## Defect formation energy, density of states near the Fermi level, maximum shift of a host atom and outward shift of the neighbours, hafnium vacancies

This table gives 17 hafnium vacancies with their defect formation energy, density of states near the Fermi level, maximum shift of a host atom and outward shift of the neighbours, calculated in the unnamed code with PBEsol.

```json
[
  {"crystal": "ZrHf2TiC2N2", "crystal structure": "P4/mmm", "defect": "Hf vacancy, cell of 31 atoms", "defect formation energy (eV)": 6.9, "DOS within 0.4 eV of the Fermi level (states/eV per atom)": 0.26, "max. shift of a host atom (Å)": 0.138, "mean outward shift of neighbours (Å)": 0.06},
  {"crystal": "Hf2Ta3NbC6", "crystal structure": "Pm", "defect": "Hf vacancy (site 2 of 2), cell of 23 atoms", "defect formation energy (eV)": 6.6, "DOS within 0.4 eV of the Fermi level (states/eV per atom)": 0.26, "max. shift of a host atom (Å)": 0.082, "mean outward shift of neighbours (Å)": 0.05},
  {"crystal": "Hf2Ta3C5", "crystal structure": "Immm", "defect": "Hf vacancy, cell of 29 atoms", "defect formation energy (eV)": 6.6, "DOS within 0.4 eV of the Fermi level (states/eV per atom)": 0.25, "max. shift of a host atom (Å)": 0.088, "mean outward shift of neighbours (Å)": 0.05},
  {"crystal": "ZrHf3Mo8", "crystal structure": "R3m", "defect": "Hf vacancy (next to 3 Hf, 12 Mo and 1 Zr), cell of 35 atoms", "defect formation energy (eV)": 5.8, "DOS within 0.4 eV of the Fermi level (states/eV per atom)": 0.73, "max. shift of a host atom (Å)": 0.018, "mean outward shift of neighbours (Å)": -0.01},
  {"crystal": "HfPd3", "crystal structure": "P6_3/mmc", "defect": "Hf vacancy (site 2 of 2), cell of 31 atoms", "defect formation energy (eV)": 5.5, "DOS within 0.4 eV of the Fermi level (states/eV per atom)": 0.36, "max. shift of a host atom (Å)": 0.074, "mean outward shift of neighbours (Å)": -0.01},
  {"crystal": "Hf2CN", "crystal structure": "R-3m", "defect": "Hf vacancy, cell of 51 atoms", "defect formation energy (eV)": 5.5, "DOS within 0.4 eV of the Fermi level (states/eV per atom)": 0.19, "max. shift of a host atom (Å)": 0.114, "mean outward shift of neighbours (Å)": 0.10},
  {"crystal": "Hf8C3N5", "crystal structure": "C2/m", "defect": "Hf vacancy (site 2 of 4), cell of 31 atoms", "defect formation energy (eV)": 5.4, "DOS within 0.4 eV of the Fermi level (states/eV per atom)": 0.28, "max. shift of a host atom (Å)": 0.139, "mean outward shift of neighbours (Å)": 0.11},
  {"crystal": "Hf2V2SiGe", "crystal structure": "P4mm", "defect": "Hf vacancy (13-fold site), cell of 23 atoms", "defect formation energy (eV)": 4.8, "DOS within 0.4 eV of the Fermi level (states/eV per atom)": 0.64, "max. shift of a host atom (Å)": 0.087, "mean outward shift of neighbours (Å)": -0.02},
  {"crystal": "ZrHfN", "crystal structure": "Pmn2_1", "defect": "Hf vacancy, cell of 23 atoms", "defect formation energy (eV)": 4.2, "DOS within 0.4 eV of the Fermi level (states/eV per atom)": 0.58, "max. shift of a host atom (Å)": 0.116, "mean outward shift of neighbours (Å)": 0.05},
  {"crystal": "Hf2Ti5N7", "crystal structure": "C2/m", "defect": "Hf vacancy, cell of 27 atoms", "defect formation energy (eV)": 3.5, "DOS within 0.4 eV of the Fermi level (states/eV per atom)": 0.35, "max. shift of a host atom (Å)": 0.174, "mean outward shift of neighbours (Å)": 0.05},
  {"crystal": "Hf3Ge2", "crystal structure": "P4/mbm", "defect": "Hf vacancy (6-fold site), cell of 29 atoms", "defect formation energy (eV)": 3.4, "DOS within 0.4 eV of the Fermi level (states/eV per atom)": 0.64, "max. shift of a host atom (Å)": 0.153, "mean outward shift of neighbours (Å)": -0.07},
  {"crystal": "Hf4Co7Ge6", "crystal structure": "Im-3m", "defect": "Hf vacancy, cell of 33 atoms", "defect formation energy (eV)": 3.3, "DOS within 0.4 eV of the Fermi level (states/eV per atom)": 0.49, "max. shift of a host atom (Å)": 0.160, "mean outward shift of neighbours (Å)": -0.07},
  {"crystal": "ZrHfTiN3", "crystal structure": "Imm2", "defect": "Hf vacancy, cell of 29 atoms", "defect formation energy (eV)": 3.0, "DOS within 0.4 eV of the Fermi level (states/eV per atom)": 0.29, "max. shift of a host atom (Å)": 0.163, "mean outward shift of neighbours (Å)": 0.08},
  {"crystal": "HfRu", "crystal structure": "Cmmm", "defect": "Hf vacancy, −2% biaxial strain in the (110) plane, cell of 31 atoms", "defect formation energy (eV)": 2.5, "DOS within 0.4 eV of the Fermi level (states/eV per atom)": 0.30, "max. shift of a host atom (Å)": 0.124, "mean outward shift of neighbours (Å)": -0.02},
  {"crystal": "Hf2CO", "crystal structure": "R-3m", "defect": "Hf vacancy, cell of 27 atoms", "defect formation energy (eV)": 2.5, "DOS within 0.4 eV of the Fermi level (states/eV per atom)": 0.25, "max. shift of a host atom (Å)": 0.157, "mean outward shift of neighbours (Å)": 0.11},
  {"crystal": "HfCo2", "crystal structure": "cubic Laves", "defect": "Hf vacancy, cell of 23 atoms", "defect formation energy (eV)": 2.5, "DOS within 0.4 eV of the Fermi level (states/eV per atom)": 1.28, "max. shift of a host atom (Å)": 0.425, "mean outward shift of neighbours (Å)": -0.04},
  {"crystal": "Hf2CoCu", "crystal structure": "P4/mmm", "defect": "Hf vacancy, cell of 31 atoms", "defect formation energy (eV)": 2.1, "DOS within 0.4 eV of the Fermi level (states/eV per atom)": 0.80, "max. shift of a host atom (Å)": 0.263, "mean outward shift of neighbours (Å)": 0.14}
]
```

On the whole, maximum shift of a host atom runs against defect formation energy: the higher the defect formation energy, the smaller the maximum shift of a host atom, with exceptions. The Hf vacancy in ZrHf2TiC2N2 and the Hf vacancy in Hf2V2SiGe go against this: the Hf vacancy in ZrHf2TiC2N2 has the higher defect formation energy (6.9 eV against 4.8 eV) but the larger maximum shift of a host atom (0.138 Å against 0.087 Å).

Neutral defects only. Energies assume exchange of atoms with the pure elements.